### Computed density of states near the Fermi level, density and volume per atom: elemental crystals

Below are density of states near the Fermi level, density and volume per atom of 7 elemental crystals. All values were calculated with HSE06 in the unnamed code.

| crystal | DOS within 0.2 eV of the Fermi level (states/eV per atom) | density (g/cm³) | volume per atom (Å³) |
|---|---|---|---|
| Nb (Cccm) | 0.752 | 8.4 | 18.335 |
| Mo (Cccm) | 0.810 | 10.1 | 15.810 |
| Ag (fcc) | 0.238 | 10.1 | 17.727 |
| Ta (bcc) | 1.068 | 16.6 | 18.062 |
| W (Cccm) | 0.730 | 18.8 | 16.266 |
| Pt (R-3m) | 1.128 | 21.3 | 15.230 |
| Pt (fcc) | 1.428 | 21.4 | 15.139 |

The volume per atom and the density tend to move in opposite directions: a larger volume per atom mostly comes with a lower density. Compare Ta and Mo: the volume per atom is larger for Ta (18.062 Å³, against 15.810 Å³), but the density is higher (16.6 g/cm³, against 10.1 g/cm³). Heavier atoms explain why Ta is denser than Mo even with more room per atom: the mean atomic mass is 181 u for Ta and 96 u for Mo. The volume per atom is largest for Nb, at 18.335 Å³, and smallest for Pt (fcc), at 15.139 Å³.